The following 10 crystals of space group R3m were calculated with PET-MAD-S 1.6 in UPET 0.3.1, and the table gives their density and mean nearest-neighbour distance. The column of mean atomic mass is included for reference and is determined by composition alone.

| crystal | density (g/cm³) | mean atomic mass (u) | mean nearest-neighbour distance (Å) |
|---|---|---|---|
| LiBiTe2 | 5.15 | 118 | 2.836 |
| InAlSb2 | 4.98 | 96 | 2.708 |
| InCuTe2 | 5.97 | 108 | 2.647 |
| Al2In3As5 | 4.91 | 77 | 2.537 |
| AlGa4P5 | 3.77 | 46 | 2.360 |
| ZnCoAsBr | 5.58 | 70 | 2.347 |
| BaSr2TiMoO8 | 4.74 | 45 | 1.948 |
| Mg3Al2O6 | 3.22 | 20 | 1.916 |
| TiSi4C5 | 3.36 | 22 | 1.897 |
| Si2GeN4 | 5.01 | 26 | 1.840 |

The density ranges from 3.22 g/cm³ for Mg3Al2O6 to 5.97 g/cm³ for InCuTe2. The density and the mean atomic mass broadly rise together: a higher density usually comes with a higher mean atomic mass. A counterexample is ZnCoAsBr against InAlSb2: its density is higher (5.58 g/cm³ against 4.98 g/cm³), but its mean atomic mass of 70 u is lower than the 96 u of InAlSb2. The lower density of InAlSb2 compared with ZnCoAsBr comes from the volume per atom: 32.1 Å³ for InAlSb2, 20.7 Å³ for ZnCoAsBr. This more than offsets the heavier atoms of InAlSb2. Splitting the table by whether the crystals contain indium gives mean densities of 5.29 g/cm³ for those 3 crystals and 4.40 g/cm³ for the others.